Below are 13 crystals of space group P4/mmm. Their Debye temperature, elastic constant C44 and effective electron mass were calculated using PBE as implemented in the unnamed code.

| crystal | elastic Debye temperature (K) | C44 (GPa) | electron mass (mₑ) |
|---|---|---|---|
| La2YAl3O9 | 689.16 | 147.03 | 0.555 |
| BaHfAl2O6 | 604.93 | 135.35 | 0.563 |
| CaHfAl2O6 | 708.29 | 134.98 | 0.586 |
| LiGe2BiO6 | 544.03 | 99.47 | 0.207 |
| K2TaSbO6 | 613.50 | 98.72 | 0.216 |
| MgHfAl2O6 | 675.45 | 96.10 | 0.355 |
| Ba2SrHf3O9 | 474.79 | 84.45 | 0.489 |
| Ba2SrZr3O9 | 529.91 | 78.20 | 0.514 |
| KLaSn2O6 | 505.34 | 75.02 | 0.192 |
| CaSn2PbO6 | 467.90 | 70.10 | 0.226 |
| LiSn2BiO6 | 440.43 | 51.65 | 0.354 |
| Ca3PbF8 | 364.41 | 24.97 | 1.391 |
| LaHf2CuO6 | 364.72 | 24.54 | 0.419 |

On the whole, the elastic constant C44 is higher where the Debye temperature is higher. One exception is MgHfAl2O6, whose Debye temperature of 675.45 K is higher than the 604.93 K of BaHfAl2O6, whilst its elastic constant C44, 96.10 GPa, is lower than 135.35 GPa. Bear in mind that some of these crystals exist only on paper, and calculations of this kind do not tell us which can be made.